**Elastic constant C44, shear modulus and bulk modulus across a set of crystals that contain magnesium**

For this exercise we calculated the elastic constant C44, shear modulus and bulk modulus of 10 crystals that contain magnesium with PBEsol, using Quantum ESPRESSO 7.5, and collected the results in the table.

```
crystal      structure  C44 (GPa)  shear modulus (GPa)  bulk modulus (GPa)
MgB2C2           P-3m1      116.5                182.8              232.22
MgZn3O4          P-43m       66.1                 40.3              139.26
MgZnO2             R3m       35.6                 42.0              132.92
Mg3ZnS4          Pm-3m       53.9                 54.0               80.25
Mg3ZnSeS3        Pm-3m       49.7                 50.4               77.73
LiMgCdPd         F-43m       53.7                 27.5               77.41
MgPb3S4           R-3m       46.4                 32.0               63.47
MgSe       zinc blende       22.2                 15.0               47.75
MgHg2Te3         I-4m2       17.4                 12.6               39.66
NaMgSb          P4/nmm       13.4                 16.6               28.93
```

Crystals with a higher elastic constant C44 mostly have a higher bulk modulus as well, although this is a tendency rather than a strict rule. LiMgCdPd and MgZnO2 go against this. The elastic constant C44 is higher for LiMgCdPd (53.7 GPa) than for MgZnO2 (35.6 GPa), whereas the bulk modulus of LiMgCdPd, 77.41 GPa, is lower than that of MgZnO2, 132.92 GPa. The elastic constant C44 is highest for MgB2C2, at 116.5 GPa, and lowest for NaMgSb, at 13.4 GPa.